This table reports the Fermi velocity and density of states near the Fermi level of 11 crystals of two elements, calculated with WC using FLEUR MaX-R8.1. Structural relaxation had been carried out separately with PBEsol, prior to the calculations reported here. The column of mean atomic masses is derived from the formulas rather than computed.

| crystal | structure | mean atomic mass (u) | mean Fermi velocity (×10⁵ m/s) | DOS within 0.2 eV of the Fermi level (states/eV per atom) |
|---|---|---|---|---|
| Al2Mo | I4/mmm | 49.97 | 3.063 | 0.9 |
| FeCo | P2_1/m | 57.39 | 3.298 | 0.9 |
| NiRh2 | I4/mmm | 88.17 | 3.491 | 1.7 |
| TiRh | CsCl type | 75.39 | 3.494 | 1.4 |
| IrW | CsCl type | 188.03 | 4.452 | 1.6 |
| AuPd | R-3m | 151.69 | 5.170 | 0.6 |
| Al3Rh | P-6m2 | 45.96 | 5.311 | 0.5 |
| RuW | R-3m | 142.45 | 5.659 | 0.9 |
| TaC | zinc blende | 96.48 | 6.906 | 0.4 |
| CoSi2 | fluorite | 38.37 | 7.617 | 0.3 |
| InCd3 | Cu3Au type | 113.01 | 14.340 | 0.3 |

- There is a general tendency for the density of states near the Fermi level to be lower where the Fermi velocity is higher.
- An exception is IrW: its Fermi velocity (4.452 ×10⁵ m/s) is higher than that of Al2Mo (3.063 ×10⁵ m/s), yet its density of states near the Fermi level, 1.6 states/eV per atom, is higher than that of Al2Mo (0.9 states/eV per atom).
- At the upper end of the range of Fermi velocity lies InCd3 with 14.340 ×10⁵ m/s, and at the lower end Al2Mo with 3.063 ×10⁵ m/s.